This table collects volume per atom, net spin moment per atom and formation energy for 10 crystals of space group Pm that contain platinum, all obtained from PBEsol calculations in VASP.

| crystal | volume per atom (Å³) | net moment per atom (μB) | formation energy (eV/atom) |
|---|---|---|---|
| CoPt2RuSi4 | 13.632 | 0.02 | -0.72 |
| VNi2PtSi4 | 13.563 | 0.07 | -0.38 |
| MnFe2PtB4 | 8.528 | 0.44 | -0.32 |
| CoPd4PtGe3 | 14.278 | 0.14 | -0.40 |
| Co2Pd3Pt2Si | 13.469 | 0.55 | -0.15 |
| Fe2Ni5Pd4Pt | 12.495 | 0.90 | -0.03 |
| Fe9CoPdPt | 11.982 | 2.20 | 0.02 |
| MnAl5Co2PtIr | 12.442 | 0.06 | -0.68 |
| V3PtSi4 | 13.205 | 0.09 | -0.37 |
| Fe3CoNiPt | 11.796 | 1.75 | -0.03 |

The extremes of net spin moment per atom are 2.20 μB for Fe9CoPdPt and 0.02 μB for CoPt2RuSi4. Sorting by formation energy shows a tendency: a higher formation energy is usually paired with a larger net spin moment per atom.

One exception is VNi2PtSi4 against CoPd4PtGe3: VNi2PtSi4 has the higher formation energy (-0.38 eV/atom against -0.40 eV/atom), yet its net spin moment per atom is smaller (0.07 μB against 0.14 μB). Mean net spin moment per atom: 1.32 μB for the 4 crystals that contain iron, 0.15 μB for the rest.